The bulk modulus, formation energy and elastic constant C11 of 7 crystals that contain cadmium are listed below. They were computed with the unnamed plane-wave code, using PBEsol.

| crystal | structure | bulk modulus (GPa) | formation energy (eV/atom) | C11 (GPa) |
|---|---|---|---|---|
| LiCd3 | Cu3Au type | 49.14 | -0.1634 | 62.1 |
| CdAu2GeTe4 | I-42m | 52.39 | -0.0729 | 65.3 |
| InCdSbS | R3m | 47.27 | -0.2893 | 75.9 |
| TiCdCu2S4 | I-42m | 82.94 | -0.7303 | 100.4 |
| Al4CdAs4S | R3m | 69.85 | -0.4924 | 122.5 |
| Zn3CdSiSnO8 | R3m | 165.45 | -1.6312 | 216.4 |
| Cr2CdO4 | spinel | 184.22 | -1.7399 | 230.3 |

The formation energy ranges from -1.7399 eV/atom for Cr2CdO4 to -0.0729 eV/atom for CdAu2GeTe4. As a tendency, the elastic constant C11 is lower in crystals whose formation energy is higher. This does not hold for every pair. The tendency fails for CdAu2GeTe4 and LiCd3. Of the two, CdAu2GeTe4 has the higher formation energy, with -0.0729 eV/atom against -0.1634 eV/atom. But the elastic constant C11 of CdAu2GeTe4 is higher: 65.3 GPa against 62.1 GPa.

Some of these crystals exist only on paper. Calculations like these do not show whether they can be made.